Ionisation energy and electron affinity for films that contain aluminium

Here we look at 7 films that contain aluminium. Their ionisation energy and electron affinity were calculated with PBEsol+D3(BJ), using SIESTA 5.4.2, and are collected in the table. The atomic positions and cell shapes come from an earlier relaxation with r2SCAN.

| crystal | crystal structure | film | ionisation energy (eV) | electron affinity (eV) |
|---|---|---|---|---|
| Al2CuAsSe2(100) | I-4m2 | 7.9 Å | 4.28 | 4.21 |
| Al2InSb3(100) | Imm2 | 6.7 Å | 4.76 | 4.57 |
| AlIn2Sb3(100) | I-4m2 | 4.5 Å | 4.80 | 3.63 |
| Al3GaP2N2(11-20) | P3m1 | 8.7 Å | 5.01 | 4.01 |
| Al2GaInSb2P2(010) | Cm | 4.1 Å | 5.22 | 3.57 |
| AlIn2P2N(11-20) | P3m1 | 3.8 Å | 5.48 | 3.56 |
| AlGa5N6(10-10) | P31m | 14.3 Å | 5.85 | 3.71 |

Of the crystals in the table, Al2InSb3(100) has the largest electron affinity, 4.57 eV, and AlIn2P2N(11-20) the smallest, 3.56 eV. Here the ionisation energy and the electron affinity tend to move in opposite directions. A case that runs against it is AlGa5N6(10-10), whose ionisation energy of 5.85 eV exceeds the 5.22 eV of Al2GaInSb2P2(010), while its electron affinity of 3.71 eV is larger than the value for Al2GaInSb2P2(010), 3.57 eV. An almost equal ionisation energy does not guarantee a similar electron affinity. Al2InSb3(100) and AlIn2Sb3(100) have ionisation energies of 4.76 eV and 4.80 eV, yet electron affinities of 4.57 eV and 3.63 eV.